**Ionisation energy, minimum direct gap and electron affinity of films with (110) faces**

Below are LDA values of ionisation energy, minimum direct gap and electron affinity for 8 films with (110) faces, obtained with VASP. Before these calculations, each structure was relaxed with PBE.

```
crystal	crystal structure	film	ionisation energy (eV)	minimum direct gap (eV)	electron affinity (eV)
InP(110)	zinc blende	4.2 Å	5.60	1.7	3.9
AlAs(110)	zinc blende	4.1 Å	5.84	2.0	4.0
AlCuS2(110)	I-42d	9.4 Å	5.82	1.7	4.3
GeSn(110)	zinc blende	11.0 Å, H-capped	4.61	0.2	4.4
InAs(110)	zinc blende	8.8 Å	5.12	0.7	4.4
GeSe2(110)	I-42d	8.5 Å	6.29	1.4	4.9
CsKSnCl6(110)	F-43m	14.9 Å	7.40	2.5	4.9
SiGeO4(110)	C222_1	10.2 Å	8.67	3.8	5.0
```

Among these crystals, SiGeO4(110) shows the largest minimum direct gap and GeSn(110) the smallest, with 3.8 eV and 0.2 eV. Where the ionisation energy is higher, the minimum direct gap is usually larger too. Compared with InP(110), GeSe2(110) has a higher ionisation energy, 6.29 eV against 5.60 eV, but a smaller minimum direct gap, 1.4 eV against 1.7 eV.